Calculated values (RPBE+D4, VASP) of the lattice parameter a and density are tabulated for 8 crystals with the rock-salt structure. Unlike the other columns, the mean atomic mass is fixed by the formula.

| crystal | mean atomic mass (u) | a (Å) | density (g/cm³) |
|---|---|---|---|
| BiTe | 168 | 6.378 | 8.62 |
| WC | 98 | 4.343 | 15.88 |
| TaN | 97 | 4.392 | 15.29 |
| CdSe | 96 | 5.646 | 7.06 |
| HfB | 95 | 4.796 | 11.40 |
| EuS | 92 | 5.795 | 6.28 |
| KI | 83 | 7.186 | 2.97 |
| FeO | 36 | 4.287 | 6.06 |

Density: maximum for WC (15.88 g/cm³), minimum for KI (2.97 g/cm³). Where the mean atomic mass is higher, the density is mostly higher too. Against the tendency, the density of BiTe is lower than that of TaN (8.62 g/cm³ against 15.29 g/cm³), although BiTe has the higher mean atomic mass (168 u against 97 u). The lower density of BiTe compared with TaN, despite its heavier atoms, follows from the volume per atom, which is 32.43 Å³ for BiTe against 10.59 Å³ for TaN. Density being mean atomic mass divided by volume per atom, this explains it. TaN and CdSe have nearly the same mean atomic mass (97 u and 96 u) but clearly different densities (15.29 g/cm³ and 7.06 g/cm³).